The table lists the ionisation energy, electron affinity and band gap of 6 films with (010) faces that contain nitrogen. All values were calculated with PBEsol in VASP. Before these calculations, all structures had been relaxed with PBE.

| crystal | crystal structure | film | ionisation energy (eV) | electron affinity (eV) | band gap (eV) |
|---|---|---|---|---|---|
| Ge2N2O(010) | Cmc2_1 | 8.8 Å | 6.6 | 5.1 | 1.532 |
| YIn2N3(010) | Immm | 9.7 Å | 4.2 | 3.8 | 0.324 |
| Ge2SnN4(010) | P2_1/m | 6.4 Å | 6.0 | 5.5 | 0.568 |
| Si2N2O(010) | Cmc2_1 | 5.5 Å | 6.4 | 3.9 | 2.510 |
| YSc2AlN4(010) | C2/m | 8.0 Å | 3.4 | 2.5 | 0.929 |
| Lu2YN3(010) | Immm | 9.6 Å | 3.3 | 3.1 | 0.214 |

The electron affinity of Ge2SnN4(010) is the largest in this set, at 5.5 eV. At the other end, YSc2AlN4(010) has an electron affinity of 2.5 eV. Sorting by ionisation energy roughly sorts the crystals by electron affinity as well. Where the ionisation energy is higher, the electron affinity is usually larger. Ge2N2O(010) and Ge2SnN4(010) run against this trend. Ge2N2O(010) has the higher ionisation energy (6.6 eV against 6.0 eV). Yet its electron affinity is smaller, at 5.1 eV against 5.5 eV.